Calculations with PBE+U in VASP gave the band gap on the k-point mesh and formation energy of 7 crystals that contain fluorine, which the table reports. A gap below 0.1 eV counts as zero.

| crystal | structure | gap on the k-point mesh (eV) | formation energy (eV/atom) |
|---|---|---|---|
| Ni5AgF12 | Cmmm | 0.00 | −2.17 |
| Li4FeCu3F12 | P-1 | 0.00 | −2.48 |
| LiMnAgF4 | P4_122 | 1.98 | −2.49 |
| Cs3Mn2O2F7 | C2/c | 1.15 | −2.55 |
| Rb3ZnCo2F9 | Cm | 3.34 | −2.70 |
| K3Fe2F7 | I4/mmm | 3.42 | −2.84 |
| RbV3F10 | Pmma | 2.21 | −3.20 |

The formation energy ranges from −3.20 eV/atom for RbV3F10 to −2.17 eV/atom for Ni5AgF12. Ordering the crystals by formation energy shows that the band gap on the k-point mesh is generally smaller where the formation energy is higher. LiMnAgF4 and Cs3Mn2O2F7 depart from this tendency. The formation energy of LiMnAgF4 is higher (−2.49 eV/atom against −2.55 eV/atom), but its band gap on the k-point mesh is larger (1.98 eV against 1.15 eV).